## Results for indium vacancies: maximum shift of a host atom and maximum atomic spin moment

Using VASP with PBE, we computed maximum shift of a host atom and maximum atomic spin moment for 18 indium vacancies. The values follow.

```
crystal	crystal structure	defect	max. shift of a host atom (Å)	max. spin moment of an atom (μB)
ScIn3O6	R3	In vacancy (site 1 of 3), cell of 29 atoms	0.319	0.454
MnIn2FeO6	P-6m2	In vacancy, cell of 29 atoms	0.381	3.334
AlInO3	R32	In vacancy, cell of 39 atoms	0.488	0.393
Ga2In3As4P	R3m	In vacancy (next to 3 As and 1 P), cell of 29 atoms	0.413	0.099
GaInO3	P6_3/mmc	In vacancy, cell of 29 atoms	0.254	0.298
In2TeC	R3m	In vacancy (3-fold site), cell of 27 atoms	0.543	0.388
InN	zinc blende	In vacancy, cell of 31 atoms	0.256	0.432
In4PN3	P-43m	In vacancy, cell of 31 atoms	0.663	0.499
GaIn4P5	R3m	In vacancy (site 4 of 4), cell of 29 atoms	0.254	0.120
AlInCu2O4	Pnnm	In vacancy, cell of 31 atoms	0.105	0.281
GaIn3O6	R3	In vacancy (site 3 of 3), cell of 39 atoms	0.364	0.432
GaInN2	P3m1	In vacancy, −1% biaxial strain in the (0001) plane, cell of 35 atoms	0.253	0.491
Ga3InN4	Amm2	In vacancy, −0.5% biaxial strain in the (010) plane, cell of 31 atoms	0.118	0.470
GaIn4As5	R3m	In vacancy (site 3 of 4), cell of 29 atoms	0.377	0.119
AlIn2As3	I-4m2	In vacancy, cell of 29 atoms	0.434	0.074
MgAlInO4	R3m	In vacancy, cell of 27 atoms	0.354	0.508
InPS4	I-4	In vacancy, cell of 29 atoms	1.084	0.233
In2O3	Ia-3	In vacancy (site 2 of 2), cell of 39 atoms	0.222	0.265
```

With 1.084 Å, the In vacancy in InPS4 tops the table in maximum shift of a host atom. At the bottom is the In vacancy in AlInCu2O4, with 0.105 Å. The maximum atomic spin moment and the maximum shift of a host atom show no clear relation in this table. With almost equal maximum atomic spin moments of 0.499 μB and 0.491 μB, the In vacancy in In4PN3 and the In vacancy in GaInN2 still differ clearly in maximum shift of a host atom: 0.663 Å against 0.253 Å.